We calculated the work function, net spin moment per atom and density of states near the Fermi level for 8 films with (100) faces that contain germanium and collected the results in the table below. The method was PBE, and the program was VASP 6.6.1. The structures used here came from an earlier relaxation with PBEsol.

```
crystal              crystal structure                     film  work function (eV)  net moment per atom (μB)  DOS within 0.2 eV of the Fermi level (states/eV per atom)
LuTi2Ge2Sb(100)                      –   7 Å, Lu at the surface                3.27                      0.13                                                      0.809
Co3Ru3Si3Ge2Pb(100)                  –  14 Å, Pb at the surface                3.81                      0.08                                                      0.571
Co3Ru3Si3Ge2Sn(100)                  –  14 Å, Sn at the surface                4.15                      0.08                                                      0.544
Mn2SiGe(100)                      P2_1                   13.7 Å                4.26                      0.70                                                      0.615
Co3PdRu3Si3Ge2(100)                  –  14 Å, Pd at the surface                4.39                      0.28                                                      0.728
CoRuSiGe(100)                     P2_1                    4.6 Å                4.43                      0.11                                                      0.731
MnAlGe(100)                     P4/nmm                    3.8 Å                4.46                      1.00                                                      0.785
MnFeGe2(100)                      P2_1                    4.6 Å                4.57                      1.14                                                      0.718
```

The mean net spin moment per atom was 0.95 μB for the 3 crystals that contain manganese and 0.14 μB for all the others. The net spin moment per atom and the work function tended to move together. Crystals whose net spin moment per atom was larger mostly had a work function that was larger. The trend breaks for LuTi2Ge2Sb(100) and Co3Ru3Si3Ge2Sn(100). Although the net spin moment per atom of LuTi2Ge2Sb(100) is larger (0.13 μB, compared with 0.08 μB for Co3Ru3Si3Ge2Sn(100)), the work function of LuTi2Ge2Sb(100) is smaller (3.27 eV, compared with 4.15 eV).